Crystals of three elements: longitudinal speed of sound and density

This page gathers longitudinal speed of sound and density for 10 crystals of three elements. None of these numbers are measured. They come from PET-MAD-S 1.6 calculations run in UPET.

| crystal | longitudinal speed of sound (km/s) | density (g/cm³) |
|---|---|---|
| TaMoC2 (R3m) | 5.5 | 9.344 |
| Ga2InN3 (P-3m1) | 7.0 | 7.849 |
| ZrRuSi2 (Pmc2_1) | 6.3 | 6.532 |
| KTaSe3 (cubic perovskite) | 4.6 | 5.786 |
| Ti3CN2 (Cmmm) | 9.6 | 5.200 |
| VGaC2 (R3m) | 7.1 | 5.002 |
| Al3Ga4N7 (R3m) | 8.4 | 4.947 |
| Ba3Al2In2 (Immm) | 3.2 | 4.497 |
| Sc3AlN4 (I4/mmm) | 10.1 | 4.258 |
| Cs3KSe6 (Cm) | 2.2 | 4.043 |

Knowing the density of one of these crystals tells you little about its longitudinal speed of sound. Sc3AlN4 comes out on top in longitudinal speed of sound, at 10.1 km/s, while Cs3KSe6 sits at the bottom with 2.2 km/s.